The table lists the minimum direct gaps of 10 crystals of three elements, calculated with LAK in VASP. The geometries used here had been relaxed with PBEsol. The column of mean atomic mass follows from composition alone.

```
crystal	structure	mean atomic mass (u)	minimum direct gap (eV)
AlGaO3	R3c	28.9	5.1
Mg3HgF8	C2/m	35.5	4.1
KAuF4	I4/mcm	52.0	3.0
Hf2GeN4	Pm	69.4	2.3
InTl2I3	Cmmm	150.7	1.9
BaFe2S4	P6_322	53.9	1.6
RbTlO2	R-3m	80.5	1.6
Au2GeO2	C2/c	99.7	1.3
Cd2TeSe	P3m1	107.8	1.0
ZrHf3Se8	P-4m2	104.9	0.7
```

The mean atomic mass is mostly lower where the minimum direct gap is larger, though not in every case. The tendency does not hold for InTl2I3 and Au2GeO2. The minimum direct gap of InTl2I3 is larger, 1.9 eV against 1.3 eV, but its mean atomic mass, 150.7 u, is higher than that of Au2GeO2, 99.7 u. The largest minimum direct gap in the table belongs to AlGaO3, at 5.1 eV. The smallest minimum direct gap belongs to ZrHf3Se8, at 0.7 eV.